### Crystals that contain molybdenum: band gaps

The values of band gaps shown here for 11 crystals that contain molybdenum were obtained from calculations with LAK, run in VASP 6.6.1. The geometries of the crystals come from an earlier relaxation with r2SCAN+D3(BJ). The mean atomic mass is not a result of the calculations, but follows directly from the chemical formula.

| crystal | structure | band gap (eV) | mean atomic mass (u) |
|---|---|---|---|
| MoTe2 | P2_1/m | 0.00 | 117.0 |
| WMoTe2Se2 | P-6m2 | 0.71 | 115.5 |
| TaMoTe2Se2 | P3m1 | 0.00 | 115.0 |
| ReMoTe2S2 | Pmn2_1 | 0.00 | 100.2 |
| NbMo3Se8 | Pmm2 | 0.00 | 84.4 |
| WMo2Se3S3 | Cm | 1.12 | 78.8 |
| W2Mo2SeS7 | Pm | 1.01 | 71.9 |
| MoSnSeS3 | P3m1 | 0.30 | 65.0 |
| Mo2SeS3 | Imm2 | 0.85 | 61.2 |
| MoS2 | P6_3/mmc | 1.05 | 53.4 |
| MoS2 | R3m | 1.05 | 53.4 |

Averaged over the 7 crystals that contain sulfur, the band gap is 0.77 eV, while the remaining crystals average 0.18 eV. Crystals with a larger band gap tend to have a lower mean atomic mass, though not in every case. The tendency does not hold for WMoTe2Se2 and NbMo3Se8. Although the band gap of WMoTe2Se2 is larger (0.71 eV compared with 0.00 eV), its mean atomic mass of 115.5 u is higher than the 84.4 u of NbMo3Se8. The same kind of deviation appears for WMo2Se3S3 and Mo2SeS3. With 1.12 eV, WMo2Se3S3 has the larger band gap of the two (against 0.85 eV for Mo2SeS3), and yet its mean atomic mass of 78.8 u is higher than the value of 61.2 u for Mo2SeS3.